## Table of maximum atomic spin moment and maximum gap near the Fermi level for point defects in crystals that contain silicon

Here we look at 9 point defects in crystals that contain silicon. Their maximum atomic spin moment and maximum gap near the Fermi level were calculated in SIESTA 5.4.2 with PBE+D3, and the table below shows the results. All calculations start from structures that were relaxed with PBEsol in a previous step.

```
crystal,crystal structure,defect,max. spin moment of an atom (μB),max. gap near the Fermi level (eV)
SiGeO4,C222_1,"Bi-doped, cell of 24 atoms",0.278,3.2
SiGe5N8,F-43m,"Ga-doped, cell of 28 atoms",0.121,2.0
SiGe2SnO8,Immm,"Ge vacancy, cell of 35 atoms",0.565,1.6
SiC3,R3m,"C vacancy (next to 4 C), −0.75% biaxial strain in the (0001) plane, cell of 27 atoms",0.497,0.6
ZnCdSiO4,I2_12_12_1,"Al-doped, cell of 28 atoms",0.181,2.1
Si3Ge3N8,R3,"N vacancy (next to 1 Ge and 2 Si), cell of 27 atoms",0.364,1.0
Si5GeN8,R-3m,"N interstitial, cell of 29 atoms",0.606,0.4
La2Si3N4O3,P-42_1m,16.7% B,0.172,2.5
Mg2SiGeN4,Pc,"In-doped, cell of 32 atoms",0.152,3.1
```

As for the maximum atomic spin moment, the two ends of the range are marked by the N interstitial in Si5GeN8 with 0.606 μB and by Ga-doped SiGe5N8 with 0.121 μB. Crystals with a larger maximum gap near the Fermi level tend to have a smaller maximum atomic spin moment. You can see an exception in Bi-doped SiGeO4 and Ga-doped SiGe5N8: Bi-doped SiGeO4 has the larger maximum gap near the Fermi level of the two, 3.2 eV compared with 2.0 eV, and still its maximum atomic spin moment (0.278 μB) is larger than that of Ga-doped SiGe5N8 (0.121 μB).